## Minimum direct gaps across a set of crystals of two elements

For 15 crystals of two elements, we calculated the minimum direct gaps with r2SCAN, running GPAW. Here is what came out. For the geometry, we relied on structures relaxed earlier with PBE. The mean atomic mass is not a calculated result. It follows directly from the formula.

```
crystal,mean atomic mass (u),minimum direct gap (eV)
HfSe2 (P4_2/nmc),112.14,0.578
GaSb (wurtzite),95.74,0.145
SnSe2 (I-42d),92.22,1.660
OsP2 (Pnnm),84.06,1.217
Ga3Fe (P4_2/mnm),66.25,0.886
SiGe2 (P3m1),57.78,0.900
SiGe (P3m1),50.36,0.967
SiGe (Pmma),50.36,0.817
SiGe (Imm2),50.36,0.662
Ga2O3 (C2/m),37.49,2.654
GeO2 (Fd-3m),34.88,3.256
KF (rock salt),29.05,6.633
MgS (P6_3mc),28.18,4.061
MgF2 (Pa-3),20.77,7.731
BeO (rock salt),12.51,9.376
```

Where the mean atomic mass is higher, the minimum direct gap is usually smaller. A case that breaks the pattern is SnSe2 next to SiGe (Pmma). Its mean atomic mass is higher, 92.22 u compared with 50.36 u, and still its minimum direct gap is larger, 1.660 eV compared with 0.817 eV. A further exception is OsP2 compared with SiGe (Imm2). Although the mean atomic mass of OsP2 is higher (84.06 u versus 50.36 u), its minimum direct gap is larger (1.217 eV versus 0.662 eV). The mean minimum direct gap is 5.095 eV among the 3 crystals that contain oxygen and 2.188 eV among those that don't. At the top end of the minimum direct gap column is BeO (9.376 eV), and at the bottom end is GaSb (0.145 eV).